Table of maximum atomic spin moment and surface energy for films that contain manganese

Listed here are maximum atomic spin moment and surface energy for 7 films that contain manganese. The values were obtained from calculations with PBE in FLEUR.

```
crystal,crystal structure,film,max. spin moment of an atom (μB),surface energy (J/m²)
MnGa(101),P4/mmm,8.7 Å,3.1,1.3
Mn2As(001),P4/nmm,12.6 Å,3.3,1.2
MnNi3(111),Cu3Au type,8.2 Å,3.6,2.0
MnZn3(0001),P6_3/mmc,6.5 Å,3.7,1.0
Mn2NiAu(110),P4/mmm,8.3 Å,3.8,1.3
MnTe(11-20),NiAs type,8.4 Å,4.0,0.4
MnPt3(111),Cu3Au type,4.5 Å,4.0,1.6
```

Within this set, the surface energy and the maximum atomic spin moment vary without a clear connection.